### Refractive index, formation energy and Debye temperature of crystals that contain iodine

The table lists the refractive index, formation energy and Debye temperature of 8 crystals that contain iodine. All values were calculated with PBEsol in VASP.

| crystal | long-wavelength refractive index | formation energy (eV/atom) | elastic Debye temperature (K) |
|---|---|---|---|
| K4IF3 (Pm-3m) | 1.482 | −2.17 | 222.82 |
| KLi3I4 (Pm-3m) | 1.944 | −1.34 | 172.84 |
| Rb4IF3 (Pm-3m) | 1.500 | −2.16 | 168.88 |
| Cs2AgBiI5Br (I4mm) | 2.663 | −1.07 | 124.38 |
| Cs3RbI4 (Im-3m) | 1.860 | −1.68 | 122.10 |
| CsI (CsCl type) | 1.868 | −1.70 | 119.46 |
| Cs2TeI6 (Fm-3m) | 2.438 | −1.04 | 104.41 |
| Cs3NaI4 (Pm-3m) | 1.720 | −1.56 | 100.81 |

The formation energy tends to be higher in crystals whose refractive index is higher. For CsI and Cs3NaI4 the order is not as expected. CsI has a higher refractive index (1.868 against 1.720) and a lower formation energy (−1.70 eV/atom against −1.56 eV/atom). At −1.04 eV/atom, the formation energy of Cs2TeI6 is the highest in the set. The formation energy of K4IF3 is the lowest, at −2.17 eV/atom.